This table holds distance to the site's neighbours, maximum gap near the Fermi level and change in volume per atom for 15 bromine-doped crystals. The calculations used PBE+D3(BJ) as implemented in VASP.

<table>
<tr><th>crystal</th><th>crystal structure</th><th>defect</th><th>mean distance to neighbours (Å)</th><th>max. gap near the Fermi level (eV)</th><th>change in volume (%)</th></tr>
<tr><td>AlPS4</td><td>P222</td><td>Br-doped, cell of 24 atoms</td><td>2.72</td><td>1.546</td><td>3.4</td></tr>
<tr><td>MoSeS</td><td>P-6m2</td><td>Br-doped, cell of 24 atoms</td><td>2.64</td><td>0.381</td><td>1.7</td></tr>
<tr><td>ZrNCl</td><td>R-3m</td><td>Br-doped, cell of 24 atoms</td><td>3.03</td><td>1.718</td><td>1.3</td></tr>
<tr><td>HfSeS</td><td>P3m1</td><td>Br-doped, cell of 27 atoms</td><td>2.78</td><td>0.622</td><td>1.0</td></tr>
<tr><td>SiPCl</td><td>Cc</td><td>Br-doped, cell of 30 atoms</td><td>2.24</td><td>0.666</td><td>0.8</td></tr>
<tr><td>MoS2</td><td>P6_3/mmc</td><td>Br-doped, +0.75% biaxial strain in the (0001) plane, cell of 24 atoms</td><td>2.63</td><td>0.448</td><td>0.8</td></tr>
<tr><td>HfSe2</td><td>CdI2 type</td><td>Br-doped, −0.5% biaxial strain in the (0001) plane, cell of 27 atoms</td><td>2.80</td><td>0.371</td><td>0.5</td></tr>
<tr><td>Se</td><td>P3_121</td><td>Br-doped, cell of 27 atoms</td><td>2.69</td><td>0.226</td><td>0.5</td></tr>
<tr><td>WSeS</td><td>P-6m2</td><td>Br-doped, cell of 24 atoms</td><td>2.63</td><td>0.399</td><td>0.5</td></tr>
<tr><td>BiSbTe2Se</td><td>R3m</td><td>Br-doped, cell of 30 atoms</td><td>3.07</td><td>0.206</td><td>0.3</td></tr>
<tr><td>Al2SeS</td><td>P3m1</td><td>Br-doped, cell of 48 atoms</td><td>2.65</td><td>0.907</td><td>0.2</td></tr>
<tr><td>W2Mo2Se3S5</td><td>P3m1</td><td>Br-doped, cell of 36 atoms</td><td>2.62</td><td>0.243</td><td>0.0</td></tr>
<tr><td>Ga2TeSe</td><td>Cm</td><td>Br-doped, cell of 36 atoms</td><td>2.70</td><td>0.768</td><td>-0.1</td></tr>
<tr><td>WSe2</td><td>P6_3/mmc</td><td>Br-doped, cell of 24 atoms</td><td>2.62</td><td>0.644</td><td>-0.3</td></tr>
<tr><td>LuIO</td><td>P4/nmm</td><td>Br-doped, cell of 24 atoms</td><td>3.67</td><td>3.304</td><td>-1.1</td></tr>
</table>

The change in volume per atom and the distance to the site's neighbours show no clear relation in this table. In change in volume per atom, Br-doped LuIO sits at the bottom with -1.1 %. Br-doped AlPS4 sits at the top with 3.4 %.